## Effective electron mass and minimum direct gap for a set of crystals that contain molybdenum

For 11 crystals that contain molybdenum, effective electron mass and minimum direct gap were computed at the PBE level using CP2K and are summarized in the table. The mean atomic masses listed are formula-based values, not calculation results.

| crystal | electron mass (mₑ) | minimum direct gap (eV) | mean atomic mass (u) |
|---|---|---|---|
| MoTeO6 (Cmmm) | 0.4 | 0.465 | 39.94 |
| WMo2TeO12 (I4mm) | 0.4 | 0.865 | 43.46 |
| CaHfMoO6 (F-43m) | 0.5 | 1.257 | 45.61 |
| HfAg2MoO6 (R-3) | 0.5 | 1.017 | 58.62 |
| In2MoO6 (P4_2/mnm) | 0.5 | 0.721 | 46.84 |
| Ga2MoO6 (P4_2/mnm) | 0.6 | 0.472 | 36.82 |
| SrMoGeO6 (P312) | 0.8 | 1.958 | 39.13 |
| KLaMgMoO6 (F-43m) | 1.1 | 1.990 | 39.43 |
| CaZrMoO6 (P312) | 2.0 | 2.753 | 35.92 |
| Li3GaMo2As2O14 (P-1) | 2.4 | 2.752 | 29.83 |
| Li2HfMoO6 (C2) | 4.1 | 2.696 | 38.43 |

Crystals with a larger effective electron mass tend to have a larger minimum direct gap. Ga2MoO6 deviates from this trend: its effective electron mass (0.6 mₑ) exceeds that of WMo2TeO12 (0.4 mₑ), yet its minimum direct gap (0.472 eV) is smaller than that of WMo2TeO12 (0.865 eV). Li2HfMoO6 and CaZrMoO6 also depart from the trend. Li2HfMoO6 has the larger effective electron mass (4.1 mₑ against 2.0 mₑ), but its minimum direct gap is smaller than that of CaZrMoO6 (2.696 eV against 2.753 eV).